### Crystals of space group P-43m: volume per atom and bulk modulus

Using CP2K 2026.2 with LDA, we obtained the volume per atom and bulk modulus of 9 crystals of space group P-43m, listed in the table below.

```
crystal   volume per atom (Å³)  bulk modulus (GPa)
B4AsN3                    7.47                 278
Si5C3                    12.15                 172
GaB3Sb4                  19.84                  91
Si3Ge4Sn                 22.08                  77
Cd3HgSe4                 27.69                  56
SiSn7                    31.05                  50
GaIn3Sb4                 32.23                  49
CdHg3Te4                 33.86                  46
Rb4TiSe4                 33.40                  20
```

Of all entries, CdHg3Te4 has the largest volume per atom, 33.86 Å³, and B4AsN3 the smallest, 7.47 Å³. Crystals with a larger volume per atom mostly have a lower bulk modulus. Compare CdHg3Te4 and Rb4TiSe4: the volume per atom is 33.86 Å³ for CdHg3Te4 and 33.40 Å³ for Rb4TiSe4, while the bulk modulus is 46 GPa and 20 GPa. Against the tendency, the bulk modulus of CdHg3Te4 is higher.